Oxygen vacancies and their outward shift of the neighbours, maximum shift of a host atom and defect formation energy

The table below lists the outward shift of the neighbours, maximum shift of a host atom and defect formation energy of 12 oxygen vacancies. All values were calculated with MACE-MPA-0+D3(BJ) in MACE 0.3.16.

| crystal | crystal structure | defect | mean outward shift of neighbours (Å) | max. shift of a host atom (Å) | defect formation energy (eV) |
|---|---|---|---|---|---|
| Zr3HfO8 | Pmm2 | O vacancy (site 1 of 6), cell of 23 atoms | 0.097 | 0.2 | 6.2 |
| MgZnO2 | P-3m1 | O vacancy (next to 6 Zn), cell of 47 atoms | −0.102 | 0.1 | 4.8 |
| Sr2ZrTiO6 | I4/m | O vacancy (site 2 of 2), cell of 39 atoms | 0.081 | 0.1 | 5.6 |
| Hf2SiGeO8 | I-4m2 | O vacancy (next to 1 Ge), cell of 35 atoms | −0.393 | 0.5 | 4.0 |
| HfGeO4 | I4_1/a | O vacancy, cell of 23 atoms | −0.310 | 0.3 | 4.4 |
| ZrHfO4 | Cmmm | O vacancy (next to 1 Hf and 2 Zr), cell of 23 atoms | 0.101 | 0.2 | 6.3 |
| SiO2 | rutile | O vacancy, cell of 23 atoms | 0.023 | 0.1 | 3.6 |
| ScNbGe2O8 | I-4 | O vacancy (site 1 of 2), cell of 23 atoms | −0.233 | 0.2 | 3.9 |
| MgZnSn2O6 | R3 | O vacancy (site 1 of 2), cell of 39 atoms | 0.061 | 0.3 | 4.5 |
| SiGe3O8 | P2 | O vacancy (site 3 of 4), cell of 23 atoms | 0.016 | 0.3 | 4.8 |
| Cu2O | Pn-3m | O vacancy, cell of 23 atoms | −0.349 | 0.3 | 2.2 |
| TiO2 | I4_1/amd | O vacancy, cell of 29 atoms | 0.238 | 0.2 | 5.0 |

The defect formation energy ranges from 2.2 eV for the O vacancy in Cu2O to 6.3 eV for the O vacancy in ZrHfO4. A larger outward shift of the neighbours usually goes together with a higher defect formation energy in this table. The tendency does not hold for the O vacancy in SiO2 and the O vacancy in HfGeO4. Of the two, the O vacancy in SiO2 has the larger outward shift of the neighbours, at 0.023 Å compared with −0.310 Å. Its defect formation energy, however, is lower: 3.6 eV compared with 4.4 eV. The tendency is broken once more by the O vacancy in TiO2 in comparison with the O vacancy in Zr3HfO8. Of the two, the O vacancy in TiO2 shows the larger outward shift of the neighbours, 0.238 Å as opposed to 0.097 Å. Its defect formation energy of 5.0 eV is lower than that of the O vacancy in Zr3HfO8, which is 6.2 eV. The defect energies are for neutral defects. They refer to atoms exchanged with the pure elements.